Computed surface energy, density of states near the Fermi level and work function of selected films with (11-20) faces

The surface energy, density of states near the Fermi level and work function in this table were calculated for 6 films with (11-20) faces with PBEsol. The calculations were run in ABINIT.

| crystal | crystal structure | film | surface energy (J/m²) | DOS within 0.2 eV of the Fermi level (states/eV per atom) | work function (eV) |
|---|---|---|---|---|---|
| WSiC2(11-20) | P6_3mc | 4.6 Å | 2.2 | 0.33 | 4.758 |
| InAg(11-20) | WC type | 11.1 Å | 0.6 | 0.38 | 4.059 |
| VGe2Sb(11-20) | R3m | 5.5 Å | 0.7 | 0.52 | 4.275 |
| BaSi2(11-20) | P-3m1 | 6.1 Å | 0.7 | 0.53 | 3.259 |
| NbN(11-20) | WC type | 8.8 Å | 3.2 | 0.55 | 4.140 |
| K2Sn2TeC(11-20) | P3m1 | 3.8 Å | 0.2 | 0.66 | 3.017 |

The density of states near the Fermi level is highest for K2Sn2TeC(11-20) and lowest for WSiC2(11-20), with values of 0.66 states/eV per atom and 0.33 states/eV per atom. Where the work function is larger, the density of states near the Fermi level is mostly lower. VGe2Sb(11-20) goes against this trend. Its work function is larger than that of InAg(11-20), 4.275 eV against 4.059 eV. Yet its density of states near the Fermi level is higher, 0.52 states/eV per atom against 0.38 states/eV per atom.